## Fermi velocity and formation energy of crystals that contain aluminium

The table below lists the Fermi velocity and formation energy of 9 crystals that contain aluminium, calculated with PBE in GPAW 26.7.0. Unlike the other columns, the mean atomic mass is simply worked out from the formula.

```
crystal	mean atomic mass (u)	mean Fermi velocity (×10⁵ m/s)	formation energy (eV/atom)
AlCu2Ru (Heusler)	63.79	3.67	-0.02
TiAl (R-3m)	37.42	2.79	-0.19
AlCoCu (I4mm)	49.82	3.87	-0.20
AlNi2Sb (Pmm2)	66.53	4.88	-0.21
AlSbAsP (Pmm2)	63.66	5.62	0.01
Al3Au (Fm-3m)	69.48	9.99	-0.02
AlCuAg (I4mm)	66.13	10.87	-0.11
TiAl2Ag (P4/mmm)	52.43	4.49	-0.30
TiAl2Ni (Heusler)	40.13	2.17	-0.31
```

The Fermi velocity and the mean atomic mass broadly follow each other in this table: where one is higher, the other is mostly higher. An example that does not fit is TiAl2Ag, whose Fermi velocity (4.49 ×10⁵ m/s) is higher than that of AlCu2Ru (3.67 ×10⁵ m/s), although its mean atomic mass (52.43 u) is lower than that of AlCu2Ru (63.79 u). The highest Fermi velocity belongs to AlCuAg, at 10.87 ×10⁵ m/s. The lowest belongs to TiAl2Ni, at 2.17 ×10⁵ m/s.